### Computed density of states near the Fermi level, energy above the bulk and mean nearest-neighbour distance for a set of sheets that contain tellurium

Every value in the table below is a calculated one: SIESTA 5.4.2 was used with LDA to obtain the density of states near the Fermi level, energy above the bulk and mean nearest-neighbour distance of 9 sheets that contain tellurium.

```
crystal	form	DOS within 0.2 eV of the Fermi level (states/eV per atom)	energy above the bulk (J/m²)	mean nearest-neighbour distance (Å)
Sn2TeSeS2	single layer	0.20	0.31	2.658
GaIn2Te4	single layer	0.50	0.31	2.759
TiPtTe2Se2	single layer	0.21	0.35	2.544
Pt2TeS	3 layers	0.52	0.66	2.464
Ni2TeSe	single layer	1.40	0.84	2.389
GeTeSe	2 layers	0.67	0.38	2.677
HfPtTe2Se2	2 layers	0.28	0.38	2.608
ZrTeSe	4 layers	0.24	0.30	2.735
PtTe	2 layers	0.45	0.67	2.617
```

The energy above the bulk ranges from 0.30 J/m² for ZrTeSe up to 0.84 J/m² for Ni2TeSe. Crystals with a larger mean nearest-neighbour distance tend to have a lower energy above the bulk, although the trend is not strict. Look at PtTe and TiPtTe2Se2 to see that the rule is not strict: PtTe has a larger mean nearest-neighbour distance (2.617 Å against 2.544 Å), but a higher energy above the bulk (0.67 J/m² against 0.35 J/m²). Although the mean nearest-neighbour distance is almost equal for HfPtTe2Se2 (2.608 Å) and PtTe (2.617 Å), their energy above the bulk differs clearly, 0.38 J/m² against 0.67 J/m².